# Calculated formation energy and mean nearest-neighbour distance of crystals that contain lead

For 12 crystals that contain lead, we calculated the formation energy and mean nearest-neighbour distance with PBE, using GPAW. The results are collected in the table below. The mean atomic mass in the table is not a result of the calculations but follows directly from the formula.

| crystal | structure | formation energy (eV/atom) | mean atomic mass (u) | mean nearest-neighbour distance (Å) |
|---|---|---|---|---|
| GePbB12 | P4/mmm | 0.217 | 29.25 | 1.8865 |
| Si4SnPbC4 | P3m1 | 0.296 | 48.63 | 2.0141 |
| ZrPbH3 | Cmcm | -0.115 | 60.29 | 1.9825 |
| La2TiPbO6 | R-3 | -2.769 | 62.89 | 2.1262 |
| LiPb2C4 | Amm2 | 0.638 | 67.05 | 1.8467 |
| Si2GePb3C6 | P31m | 0.889 | 68.54 | 2.0020 |
| Pb2ClOF | Cmme | -1.579 | 96.97 | 2.5413 |
| SnPbSe2 | P4/nmm | -0.489 | 120.96 | 3.0055 |
| Pb4SeS3 | P2/c | -0.548 | 125.49 | 2.9910 |
| CdW6PbSe6 | P-6 | -0.165 | 135.46 | 2.7524 |
| InPb | CsCl type | 0.018 | 161.01 | 3.3739 |
| AgPb3 | Fm-3m | 0.128 | 182.37 | 3.3303 |

Of all entries, InPb shows the largest mean nearest-neighbour distance and LiPb2C4 the smallest, at 3.3739 Å and 1.8467 Å respectively. In general, the mean nearest-neighbour distance is larger where the mean atomic mass is higher, with some exceptions. Compared with Si4SnPbC4, LiPb2C4 has a higher mean atomic mass (67.05 u versus 48.63 u) but a mean nearest-neighbour distance that is smaller (1.8467 Å versus 2.0141 Å), contrary to the general tendency.